Calculated minimum optical phonon frequency, band gap and maximum zone-centre phonon frequency without LO shift for crystals that contain magnesium

I calculated the minimum optical phonon frequency, band gap and maximum zone-centre phonon frequency without LO shift of 19 crystals that contain magnesium with HSE06 in the unnamed plane-wave code, and the results are in the table below.

| crystal | structure | min. optical phonon at Γ (cm⁻¹) | band gap (eV) | max. phonon at Γ, no LO shift (cm⁻¹) |
|---|---|---|---|---|
| MgZrF6 | R-3 | 31.97 | 9.22 | 655.54 |
| MgO2 | Pa-3 | 228.61 | 6.56 | 981.54 |
| Ca3MgC4N8 | R-3m | 111.94 | 4.80 | 2117.72 |
| MgSnO3 | R-3 | 160.11 | 4.59 | 650.76 |
| MgGeP2 | I-42d | 115.01 | 2.11 | 392.58 |
| Mg4TeSe3 | Pm-3m | 58.09 | 2.01 | 271.05 |
| Mg3HgTe4 | P-43m | 35.62 | 1.96 | 266.19 |
| MgWN2 | P6_3/mmc | 92.95 | 1.56 | 828.21 |
| MgGeAs2 | I-42d | 76.49 | 1.50 | 294.55 |
| MgSn3C4N8 | R-3m | −168.33 | 1.37 | 1965.24 |
| MgCdS2 | P4/mmm | 82.72 | 1.23 | 275.34 |
| Mg2Si | antifluorite | 263.78 | 0.56 | 282.34 |
| MgZr3 | I4/mmm | 74.01 | 0.00 | 264.16 |
| MgSn2P2 | R-3m | 73.93 | 0.00 | 286.47 |
| Y3Mg2In | P-3m1 | 78.40 | 0.00 | 231.42 |
| MgSn2Sb2 | R-3m | 55.32 | 0.00 | 175.09 |
| BaMgGa3 | I-4m2 | 82.09 | 0.00 | 227.73 |
| MgSn2As2 | R-3m | 65.32 | 0.00 | 205.94 |
| BaMgAl3 | I-4m2 | 110.82 | 0.00 | 316.37 |

There is a general tendency for the band gap and the maximum zone-centre phonon frequency without LO shift to rise together, though not in every case. Compare Mg3HgTe4 and BaMgAl3: the band gap is larger for Mg3HgTe4 (1.96 eV, against 0.00 eV), but the maximum zone-centre phonon frequency without LO shift is lower (266.19 cm⁻¹, against 316.37 cm⁻¹). Of MgGeP2 and MgSn3C4N8, MgGeP2 has the larger band gap, 2.11 eV to 1.37 eV, and still its maximum zone-centre phonon frequency without LO shift (392.58 cm⁻¹) is lower than that of MgSn3C4N8 (1965.24 cm⁻¹). So this pair breaks the tendency too.

The table lists imaginary phonon frequencies as negative numbers. Any such entry shows that the crystal is not stable in the structure used.